Crystals of two elements: computed band gaps

The table lists band gaps for 11 crystals of two elements, calculated at the HSE06 level with the unnamed plane-wave code. Unlike the other columns, the mean atomic mass follows directly from the formula.

```
crystal     structure  mean atomic mass (u)  band gap (eV)
LiCl        rock salt                    21           7.72
RbBr        rock salt                    83           5.44
KBr          P6_3/mmc                    60           5.30
TeO2       P2_12_12_1                    53           4.25
SrTe      zinc blende                   108           3.56
BaTe      zinc blende                   132           3.31
K2Te     antifluorite                    69           2.96
LaN       zinc blende                    76           2.18
MgTe        rock salt                    76           1.07
Si3Sn           P-4m2                    51           0.76
InN          wurtzite                    64           0.71
```

Among these crystals, the largest band gap belongs to LiCl and the smallest band gap to InN. In this set, mean atomic masses and band gaps vary without any clear connection.